**Calculated mean nearest-neighbour distance and ionisation energy for a set of films with (110) faces**

The table below lists the mean nearest-neighbour distance and ionisation energy of 12 films with (110) faces. All values were calculated with PBEsol in VASP 6.6.1.

| crystal | crystal structure | film | mean nearest-neighbour distance (Å) | ionisation energy (eV) |
|---|---|---|---|---|
| CsI(110) | rock salt | 8.1 Å | 3.765 | 5.0 |
| SrZnTe2(110) | – | 9 Å, Zn at the surface | 2.897 | 5.7 |
| Na2Ag5Br7(110) | – | 14 Å, Na at the surface | 2.810 | 4.4 |
| GaBi(110) | zinc blende | 9.0 Å | 2.733 | 4.1 |
| MgCdS2(110) | P4/mmm | 13.3 Å | 2.606 | 4.8 |
| HgSe(110) | zinc blende | 8.7 Å | 2.593 | 5.3 |
| ZnS(110) | zinc blende | 11.4 Å | 2.281 | 6.0 |
| BAs(110) | – | 12 Å, As at the surface | 2.043 | 5.1 |
| BaLi4N2(110) | I4_1/amd | 6.8 Å | 2.032 | 1.9 |
| HfMoN2O2(110) | C2/m | 11.2 Å | 1.866 | 6.0 |
| BaO2(110) | I4/mmm | 10.7 Å | 1.865 | 3.2 |
| MgSiN2(110) | – | 10 Å, Mg at the surface | 1.799 | 5.4 |

With ionisation energies of 5.0 eV and 5.1 eV, CsI(110) and BAs(110) are nearly alike in this respect. Their mean nearest-neighbour distances, however, are 3.765 Å and 2.043 Å respectively. The values given here reveal no systematic dependence of the mean nearest-neighbour distance on the ionisation energy.